# Calculated maximum gap near the Fermi level and maximum atomic spin moment of point defects in crystals that contain oxygen

For 20 point defects in crystals that contain oxygen, we calculated maximum gap near the Fermi level and maximum atomic spin moment with r2SCAN, using VASP. The results are given in the following table.

| crystal | crystal structure | defect | max. gap near the Fermi level (eV) | max. spin moment of an atom (μB) |
|---|---|---|---|---|
| SnO2 | P4_2/mnm | Mo-doped, cell of 24 atoms | 1.0 | 1.65 |
| ZrSiO4 | I4_1/a | Ga-doped, cell of 60 atoms | 4.7 | 0.07 |
| BAsO4 | I-4 | B-on-As antisite, cell of 30 atoms | 3.9 | 0.41 |
| BaTiO3 | P4mm | O vacancy (next to 1 Ti), cell of 29 atoms | 2.2 | 0.23 |
| MgZnO2 | R3m | Ag-doped, cell of 32 atoms | 1.2 | 0.30 |
| Ba2H3NO6 | P-62m | La-doped, cell of 24 atoms | 3.2 | 0.26 |
| HfO2 | P2_1/c | Sc-doped, cell of 24 atoms | 4.3 | 0.17 |
| In2O3 | Pbca | In vacancy (site 1 of 2), cell of 39 atoms | 0.5 | 0.70 |
| Na2CrO4 | Cmcm | Li interstitial, cell of 29 atoms | 2.6 | 0.77 |
| HfSnO4 | P-4m2 | V-doped, cell of 24 atoms | 1.3 | 0.96 |
| SrHfO3 | Cmcm | 4.17% N | 2.6 | 0.53 |
| TiSiO4 | F-43m | Ga-doped, cell of 24 atoms | 4.6 | 0.08 |
| MgO | rock salt | Cr-doped, cell of 54 atoms | 1.9 | 3.67 |
| BeO | wurtzite | 2.78% P | 5.0 | 0.34 |
| Ti2SnPbO6 | P4mm | 16.7% F | 1.3 | 0.84 |
| Al2O3 | R-3c | Mn-doped, cell of 40 atoms | 2.0 | 3.68 |
| YTaO4 | C2/c | Ca-doped, cell of 24 atoms | 4.5 | 0.12 |
| AlGa3O6 | R3 | Al vacancy, cell of 39 atoms | 3.4 | 0.51 |
| Sc3GaO6 | R-3 | Sc vacancy (site 2 of 2), cell of 39 atoms | 3.8 | 0.64 |
| MgCO3 | R-3c | Co-doped, cell of 40 atoms | 1.9 | 2.71 |

The largest maximum gap near the Fermi level in the table belongs to BeO with 2.78% P, at 5.0 eV, and the smallest to the In vacancy in In2O3, at 0.5 eV. When the crystals are compared pairwise, the one with the larger maximum gap near the Fermi level mostly has the smaller maximum atomic spin moment.

Against this trend, the Li interstitial in Na2CrO4 has a larger maximum gap near the Fermi level than Ag-doped MgZnO2 (2.6 eV versus 1.2 eV), and still the maximum atomic spin moment of the Li interstitial in Na2CrO4 is larger: 0.77 μB against 0.30 μB. The comparison of Mn-doped Al2O3 with the In vacancy in In2O3 also runs against the tendency. Although the maximum gap near the Fermi level of Mn-doped Al2O3 is larger (2.0 eV against 0.5 eV), its maximum atomic spin moment of 3.68 μB is larger than the 0.70 μB found for the In vacancy in In2O3. If the table is split into the 3 crystals that contain tin and the remainder, the mean maximum gap near the Fermi level is 1.2 eV in the first group and 3.1 eV in the second.